I ran SevenNet-l3i5 calculations in SevenNet for 9 crystals of space group R-3m, and the table gives the density and volume per atom that came out of them. The mean atomic mass is given by the formula and does not depend on the calculations.

| crystal | density (g/cm³) | volume per atom (Å³) | mean atomic mass (u) |
|---|---|---|---|
| MnS | 4.305 | 16.777 | 43 |
| SrZnO2 | 3.940 | 19.491 | 46 |
| Mg6Sb3As | 3.413 | 28.512 | 59 |
| AlHgO2 | 9.085 | 11.861 | 65 |
| NbCu | 8.196 | 15.848 | 78 |
| Hf2HC | 12.457 | 12.330 | 92 |
| Ni3Pt | 12.274 | 12.554 | 93 |
| EuPbS2 | 6.602 | 26.615 | 106 |
| W3Mo2 | 15.322 | 16.113 | 149 |

The volume per atom ranges from 11.861 Å³ for AlHgO2 to 28.512 Å³ for Mg6Sb3As. As a tendency, the density falls as the volume per atom rises in this table. W3Mo2 and AlHgO2 go against this: with 16.113 Å³ against 11.861 Å³, W3Mo2 has the larger volume per atom, while its density (15.322 g/cm³) is higher than that of AlHgO2 (9.085 g/cm³). Compared with AlHgO2, W3Mo2 has the larger volume per atom and still the higher density, because its mean atomic mass of 149 u exceeds the 65 u of AlHgO2. Compare NbCu with W3Mo2. With 15.848 Å³ and 16.113 Å³, the two are almost alike in volume per atom, yet the density is 8.196 g/cm³ for NbCu and 15.322 g/cm³ for W3Mo2.